# Crystals that contain arsenic and their calculated mean nearest-neighbour distance and density

For 14 crystals that contain arsenic, the table gives the mean nearest-neighbour distance and density. These are calculated values, obtained with optB88-vdW in CP2K. Note the difference in origin: the mean atomic mass follows from the formula, while the other values were calculated.

```
crystal                mean nearest-neighbour distance (Å)  mean atomic mass (u)  density (g/cm³)
Y4AsPS3 (P-6m2)                                     2.7417                  62.0            4.113
GaInAsP (P3m1)                                      2.5191                  72.6            4.735
In2AsP (P-4m2)                                      2.6248                  83.9            4.921
Cd3As2 (Pn-3m)                                      2.8156                  97.4            5.884
Al5In2As6P (Cm)                                     2.4822                  60.4            4.057
AlGaAsN (P3m1)                                      2.0760                  46.4            4.475
Nb3AsP2 (Fdd2)                                      2.5739                  69.3            6.802
Sn2AsF (Pmn2_1)                                     2.5416                  82.8            5.118
Ga4AsPN2 (P2_1)                                     2.1094                  51.6            5.148
Al2SbAs (P-4m2)                                     2.5625                  62.7            3.881
Ca2AsP5 (Cm)                                        2.4244                  38.7            3.065
InAgAsCl (I2_12_12_1)                               2.6280                  83.3            4.832
ZnSnAsP (Cc)                                        2.4754                  72.5            4.792
V2AsP (Amm2)                                        2.4239                  51.9            5.896
```

The mean nearest-neighbour distance ranges from 2.0760 Å for AlGaAsN up to 2.8156 Å for Cd3As2. Crystals with a larger mean nearest-neighbour distance mostly have a higher mean atomic mass as well. Y4AsPS3 and Sn2AsF go against the tendency. Although the mean nearest-neighbour distance of Y4AsPS3 is larger (2.7417 Å versus 2.5416 Å), its mean atomic mass is lower than that of Sn2AsF (62.0 u versus 82.8 u).